Calculated effective electron mass and mean nearest-neighbour distance of crystals that contain nitrogen

Listed below are the effective electron mass and mean nearest-neighbour distance of 12 crystals that contain nitrogen, as calculated in VASP 6.6.1 with r2SCAN.

```
crystal     structure  electron mass (mₑ)  mean nearest-neighbour distance (Å)
YScAl2N4         P2/m                0.37                               2.1471
Sc2Ga3InN6      P-3m1                0.39                               2.1778
BeSiN2         Pca2_1                0.51                               1.7038
Hf2GeN4          Imma                0.45                               2.0373
Al2InN3        Cmc2_1                0.26                               1.9282
Ti2N2O         Cmc2_1                0.93                               1.8505
SrCa2AsN       P4/mmm                0.20                               2.6165
Cd3WN4         Pmn2_1                0.74                               2.0192
Y3Sc2InN6        P3m1                0.38                               2.3544
Sc7InN8          Cmmm                0.28                               2.2407
HgSn2C3N6        C2/m                0.53                               1.4638
ScB3N4          P-43m                0.49                               1.6953
```

Of the crystals in the table, Ti2N2O has the largest effective electron mass (0.93 mₑ) and SrCa2AsN the smallest (0.20 mₑ). As a general tendency, rather than a rule, the crystals with a larger mean nearest-neighbour distance are those with a smaller effective electron mass.

The tendency does not hold for Sc2Ga3InN6 and Al2InN3. The mean nearest-neighbour distance is 2.1778 Å for Sc2Ga3InN6 and 1.9282 Å for Al2InN3, but the effective electron mass of Sc2Ga3InN6, 0.39 mₑ, is larger than the 0.26 mₑ of Al2InN3. The 4 crystals that contain indium have a mean effective electron mass of 0.33 mₑ, against 0.53 mₑ for the remaining crystals.